Calculated density and mean nearest-neighbour distance for a set of crystals of space group Pm

Tabulated are calculated density and mean nearest-neighbour distance (PET-MAD-S 1.6+D3(BJ), UPET 0.3.1) for 6 crystals of space group Pm. Unlike the other columns, the mean atomic mass is fixed by the formula alone.

\begin{tabular}{lrrr}
\hline
crystal & mean atomic mass (u) & density (g/cm³) & mean nearest-neighbour distance (Å) \\
\hline
BiSb3Te4Se2 & 124.26 & 6.57 & 2.96 \\
TaInSe2S2 & 86.31 & 6.10 & 2.52 \\
Mg2CdHgI8 & 114.73 & 4.75 & 2.76 \\
AlGa3SbAs2P & 67.34 & 4.82 & 2.43 \\
Hf3SiGe2N8 & 58.63 & 6.99 & 1.86 \\
AlGa3In4N8 & 50.47 & 6.38 & 1.99 \\
\hline
\end{tabular}

Among these crystals, BiSb3Te4Se2 shows the largest mean nearest-neighbour distance and Hf3SiGe2N8 the smallest, with 2.96 Å and 1.86 Å. Mean nearest-neighbour distance and mean atomic mass tend to increase together across the table. One departure: AlGa3In4N8 exceeds Hf3SiGe2N8 in mean nearest-neighbour distance (1.99 Å against 1.86 Å), while its mean atomic mass of 50.47 u is lower than the 58.63 u of Hf3SiGe2N8.